For 10 crystals of space group I4mm, the table gives the density, c-axis product of resistivity and mean free path and basal-plane Drude plasma energy calculated with PBEsol in Quantum ESPRESSO.

```
crystal   density (g/cm³)  c-axis product of resistivity and mean free path (×10⁻¹⁶ Ω m²)  basal-plane Drude plasma energy (eV)
ZrHfAlN3            8.738                                                          67.079                                 6.610
MoSiGe              7.767                                                          45.267                                 2.119
LaIrSi3             7.763                                                          19.025                                 4.020
ZrHfTiN3            9.084                                                          16.698                                 7.980
VSiGe               6.280                                                          14.802                                 4.942
CaIrSi3             6.154                                                          12.921                                 4.199
TaWMo              15.860                                                          10.494                                 7.224
NbWMo              12.843                                                           9.905                                 7.494
TiNbMo              8.091                                                           9.851                                 6.046
TaNbMo             12.268                                                           9.154                                 7.754
```

With 15.860 g/cm³, TaWMo has the highest density listed, while CaIrSi3 has the lowest at 6.154 g/cm³. Crystals with a higher basal-plane Drude plasma energy mostly have a higher density as well. One exception is ZrHfTiN3: its basal-plane Drude plasma energy is higher than that of TaWMo (7.980 eV against 7.224 eV), yet its density is lower (9.084 g/cm³ against 15.860 g/cm³). VSiGe and MoSiGe also run against the trend. With 4.942 eV against 2.119 eV, VSiGe has the higher basal-plane Drude plasma energy, but its density of 6.280 g/cm³ is lower than the 7.767 g/cm³ found for MoSiGe. The 4 crystals that contain silicon have a mean density of 6.991 g/cm³, the others one of 11.147 g/cm³.